Ionisation energy, band gap and electron affinity for a set of films with (10-10) faces

In the table below, 13 films with (10-10) faces are listed together with their ionisation energy, band gap and electron affinity, which were calculated with HSE06@PBE using GPAW. Prior to these calculations, all structures were relaxed with PBEsol.

```
crystal         crystal structure              film  ionisation energy (eV)  band gap (eV)  electron affinity (eV)
GaF3(10-10)                  R-3c             7.2 Å                    11.4           5.91                     5.5
BN(10-10)                wurtzite            13.2 Å                     7.3           5.31                     2.0
AlInO3(10-10)            P6_3/mmc             8.5 Å                     7.0           3.03                     4.0
AlGa5N6(10-10)               P31m             9.5 Å                     6.8           3.35                     3.4
ZnS(10-10)               wurtzite            16.4 Å                     6.8           3.48                     3.3
AlN(10-10)               wurtzite            13.5 Å                     6.6           3.97                     2.6
MgTe(10-10)              wurtzite             4.0 Å                     6.3           3.63                     2.7
Li2HCl(10-10)                R-3m             6.7 Å                     5.5           3.97                     1.6
GeC(10-10)               wurtzite   5.6 Å, H-capped                     5.1           3.95                     1.2
CdTe(10-10)                P3_121            13.1 Å                     4.9           1.23                     3.7
SiGe(10-10)              wurtzite  16.9 Å, H-capped                     4.6           1.26                     3.4
BaSr2O3(10-10)              P-3m1             9.6 Å                     3.8           1.81                     2.0
Li3N(10-10)                P6/mmm            12.5 Å                     3.6           1.86                     1.8
```

Crystals with a higher ionisation energy mostly have a larger band gap as well. This does not hold for AlInO3(10-10) and Li2HCl(10-10). The ionisation energy of AlInO3(10-10) is higher (7.0 eV against 5.5 eV), but its band gap is smaller (3.03 eV against 3.97 eV). The largest band gap in the table is found for GaF3(10-10) (5.91 eV), the smallest for CdTe(10-10) (1.23 eV).